### Computed density of states near the Fermi level and distance to the site's neighbours for point defects in crystals that contain zirconium

The entries in the table are the density of states near the Fermi level and distance to the site's neighbours of 16 point defects in crystals that contain zirconium, computed with r2SCAN in the unnamed plane-wave code.

```
crystal     crystal structure                      defect  DOS within 0.4 eV of the Fermi level (states/eV per atom)  mean distance to neighbours (Å)
ZrTiSi4                  Amm2  Al-doped, cell of 30 atoms                                                       0.24                            2.764
Zr2Hf2CN3                 R3m   S-doped, cell of 32 atoms                                                       0.25                            2.503
Zr3HfN4                  Imm2                    6.25% Cl                                                       0.27                            2.479
ZrTiF6                  Fm-3m  Sc-doped, cell of 32 atoms                                                       0.30                            2.020
Zr4HfTiN6                  Cm                    5.56% Se                                                       0.31                            2.477
ZrNi3                P6_3/mmc                    16.7% Hf                                                       0.33                            2.649
ZrOs                CsCl type                      25% Co                                                       0.35                            2.826
Zr2SnC               P6_3/mmc  Cl-doped, cell of 32 atoms                                                       0.35                            2.509
ZrTiPd2Si4                 Pm  Bi-doped, cell of 32 atoms                                                       0.36                            2.816
Zr2HfTi3N6                 Cm                     8.33% S                                                       0.37                            2.428
Zr3InN2              P6_3/mmc   S-doped, cell of 36 atoms                                                       0.42                            2.484
Zr5Si3               P6_3/mcm  As-doped, cell of 32 atoms                                                       0.50                            2.953
ZrTiSn2                Pmn2_1  Pb-doped, cell of 32 atoms                                                       0.50                            3.061
ZrHfSn                  P-62m  Nb-doped, cell of 27 atoms                                                       0.50                            2.817
ZrPdAs                  P-62m  Ti-doped, cell of 27 atoms                                                       0.60                            2.918
Zr3AlIn2               P4/mmm  Tl-doped, cell of 24 atoms                                                       0.61                            3.064
```

On the whole, the density of states near the Fermi level is higher where the distance to the site's neighbours is larger. An exception is found in Al-doped ZrTiSi4 and Zr2HfTi3N6 with 8.33% S, where the crystal with the larger distance to the site's neighbours, Al-doped ZrTiSi4 (2.764 Å against 2.428 Å), has the lower density of states near the Fermi level, 0.24 states/eV per atom against 0.37 states/eV per atom. Another case of this kind is ZrOs with 25% Co compared with S-doped Zr3InN2. Although the distance to the site's neighbours of ZrOs with 25% Co (2.826 Å) is larger than that of S-doped Zr3InN2 (2.484 Å), the density of states near the Fermi level of ZrOs with 25% Co (0.35 states/eV per atom) is lower than that of S-doped Zr3InN2 (0.42 states/eV per atom). In distance to the site's neighbours, S-doped Zr2Hf2CN3 and S-doped Zr3InN2 hardly differ (2.503 Å against 2.484 Å). In density of states near the Fermi level, however, they are well apart, at 0.25 states/eV per atom and 0.42 states/eV per atom. Of the crystals listed, Tl-doped Zr3AlIn2 has the largest distance to the site's neighbours, 3.064 Å, and Sc-doped ZrTiF6 the smallest, 2.020 Å.